For 9 point defects in crystals that contain silicon, the maximum gap near the Fermi level, distance to the site's neighbours and change in volume per atom were calculated with LDA in GPAW 26.7.0. The results follow.

```
crystal   crystal structure                      defect  max. gap near the Fermi level (eV)  mean distance to neighbours (Å)  change in volume (%)
Si3Ge                  P3m1  Mg-doped, cell of 36 atoms                                0.22                             2.55                   1.3
SiGe                   P3m1  Sn-doped, cell of 36 atoms                                0.21                             2.53                   1.3
Si7Ge                 P-43m  Sn-doped, cell of 32 atoms                                0.23                             2.52                   1.4
Si2Ge                  P3m1  Ga-doped, cell of 24 atoms                                0.26                             2.40                   0.5
Si4Ge5Sn                I-4                     8.33% B                                0.38                             2.10                  -2.8
Si5GeN8                  Pm   S-doped, cell of 42 atoms                                3.58                             2.10                   3.3
SiO2                  I-42d                      25% Li                                4.26                             1.89                  25.9
SiC                  P6_3mc                       25% N                                1.60                             1.88                  -1.9
Si3N4                 I-43d   C-doped, cell of 28 atoms                                2.52                             1.81                   1.2
```

Where the maximum gap near the Fermi level is larger, the distance to the site's neighbours is mostly smaller. An exception is S-doped Si5GeN8. With a larger maximum gap near the Fermi level than SiC with 25% N (3.58 eV and 1.60 eV), it has the larger distance to the site's neighbours (2.10 Å and 1.88 Å). For the 6 entries that contain germanium, the mean distance to the site's neighbours comes to 2.37 Å. For the rest it is 1.86 Å.